The table below lists the change in volume per atom and distance to the site's neighbours of 11 point defects in crystals that contain gallium, all calculated with PBEsol in VASP.

```
crystal,crystal structure,defect,change in volume (%),mean distance to neighbours (Å)
GaCuO2,P6_3/mmc,25% F,7.9,2.27
GaN,zinc blende,"S-doped, cell of 32 atoms",4.5,2.29
YAl2GaN4,P-42m,"Pb-doped, cell of 32 atoms",3.8,2.34
AlGaCu2O4,P-3m1,25% Mg,2.7,2.00
Sc2AlGa3N6,P3m1,16.7% Ca,1.7,2.30
GaAlN2,P3m1,11.1% Zn,0.7,2.01
Zn2GaCuSe4,R3m,"12.5% Al, +1% biaxial strain in the (0001) plane",0.7,2.44
Al6Ga,R-3m,"Ge-doped, cell of 28 atoms",0.3,2.86
Ga2InN3,I-4m2,"6.67% C, +2% biaxial strain in the (001) plane",0.3,1.99
AlGa2P3,P3m1,16.7% S,0.2,2.37
CsGaRe2O6,P4/mmm,8.33% N,0.0,1.85
```

Ge-doped Al6Ga stands out with the largest distance to the site's neighbours, 2.86 Å, whereas the smallest value, 1.85 Å, is found for CsGaRe2O6 with 8.33% N. The change in volume per atom does not follow the distance to the site's neighbours in any evident way here.